# Computed shear modulus and lattice parameter a across crystals with the fcc structure

The following table gives shear modulus and lattice parameter a for each of 10 crystals with the fcc structure, as calculated at the MACE-MPA-0 level in MACE.

```
crystal  shear modulus (GPa)  a (Å)
Ir                    227.72  3.857
Pd                     46.28  3.960
Cu                     45.76  3.640
Zr                     19.95  4.535
Ru                    214.75  3.829
Mg                     14.63  4.508
Hf                     30.42  4.464
Ag                     26.23  4.162
Pb                      9.87  5.001
Sn                      7.49  4.790
```

The lattice parameter a and the shear modulus tend to move in opposite directions: a larger lattice parameter a usually comes with a lower shear modulus. An exception is found in Ir and Cu. The lattice parameter a is 3.857 Å for Ir and 3.640 Å for Cu, so Ir has the larger lattice parameter a, while its shear modulus, 227.72 GPa, is higher than that of Cu, 45.76 GPa.